### Net spin moment per atom, formation energy and volume per atom of crystals of space group P-62m

We calculated the net spin moment per atom, formation energy and volume per atom of 8 crystals of space group P-62m with PBE+U, using VASP 6.6.1, and collected the results in the table. Mean atomic masses were taken from the formulas, not from the calculations.

```
crystal,mean atomic mass (u),net moment per atom (μB),formation energy (eV/atom),volume per atom (Å³)
Gd2Zn6Si3,72,0.00,-0.368,17.83
GdCo3Ge2,80,1.16,-0.407,15.04
Ca4Co3F14,29,0.14,-3.343,12.39
Sr4Co3F14,38,0.43,-3.380,14.20
Ba4Co3F14,47,0.14,-3.383,16.01
Sr2Ca2Ni3F14,33,0.10,-3.390,13.15
Ba2Sr2Co3F14,43,0.14,-3.399,15.05
Sr2Ca2Mn3F14,33,0.24,-3.657,13.80
```

Sorting by net spin moment per atom does not sort the crystals by volume per atom in any clear way, so the two seem unrelated in this table.